**Point defects in crystals that contain indium and their computed maximum gap near the Fermi level and defect formation energy**

The maximum gap near the Fermi level and defect formation energy shown in the table for 9 point defects in crystals that contain indium are not measured but computed, using r2SCAN+D4 as implemented in the unnamed plane-wave code.

| crystal | crystal structure | defect | max. gap near the Fermi level (eV) | defect formation energy (eV) |
|---|---|---|---|---|
| AgInTe2 | P-4m2 | Ag vacancy, cell of 31 atoms | 0.4 | 0.53 |
| GaInN2 | R3m | In interstitial, cell of 29 atoms | 0.6 | 6.42 |
| GaIn3TeSe3 | P3m1 | In-on-Ga antisite, cell of 32 atoms | 0.9 | 0.05 |
| Al2In2BiP3 | Pm | Bi-on-In antisite (next to 1 Bi and 3 P), cell of 32 atoms | 0.5 | 1.94 |
| In4AsPO10 | P1 | O vacancy (site 6 of 10), cell of 31 atoms | 2.4 | 4.74 |
| Ga3InS4 | P3m1 | S vacancy (site 4 of 4), cell of 31 atoms | 1.0 | 2.15 |
| InGaZnO4 | Imma | Zn-on-In antisite, cell of 28 atoms | 2.0 | 2.13 |
| InCuSe2 | P-4m2 | Se vacancy, cell of 31 atoms | 0.5 | 2.33 |
| In4Te2SeS | P3m1 | S vacancy, cell of 31 atoms | 0.4 | 3.07 |

In this table, the defect formation energy and the maximum gap near the Fermi level show no clear relation to each other. Although the S vacancy in Ga3InS4 and the Zn-on-In antisite in InGaZnO4 hardly differ in defect formation energy (2.15 eV and 2.13 eV), they are clearly apart in maximum gap near the Fermi level, the values being 1.0 eV for the S vacancy in Ga3InS4 and 2.0 eV for the Zn-on-In antisite in InGaZnO4.